Below are 7 films with (11-20) faces. For each, the table gives minimum direct gap and ionisation energy as calculated with HISS in the unnamed plane-wave code. The calculations use structures relaxed beforehand with HSE06.

```
crystal           crystal structure    film  minimum direct gap (eV)  ionisation energy (eV)
RbGaSbH(11-20)                 P3m1   6.5 Å                      1.8                    4.24
SrMg2As2(11-20)               P-3m1  13.2 Å                      2.2                    4.82
InHgPSe(11-20)                  R3m  10.5 Å                      1.8                    6.02
ZnInAsSe(11-20)                 R3m   4.2 Å                      2.9                    6.17
In4AsP3(11-20)                 P3m1   4.2 Å                      2.9                    6.21
La2MgHfO6(11-20)                R-3  11.4 Å                      5.9                    7.26
In2O3(11-20)                   R-3c   5.5 Å                      3.0                    8.02
```

Ionisation energy and minimum direct gap tend to rise together. Where the ionisation energy is higher, the minimum direct gap is mostly larger. An example that breaks the trend is InHgPSe(11-20), whose ionisation energy of 6.02 eV is higher than the 4.82 eV of SrMg2As2(11-20), but whose minimum direct gap of 1.8 eV is smaller than the 2.2 eV of SrMg2As2(11-20).

The mean ionisation energy is 6.60 eV over the 4 crystals that contain indium. Over the others it is 5.44 eV. For ionisation energy, the top value is 8.02 eV, for In2O3(11-20). The bottom value is 4.24 eV, for RbGaSbH(11-20).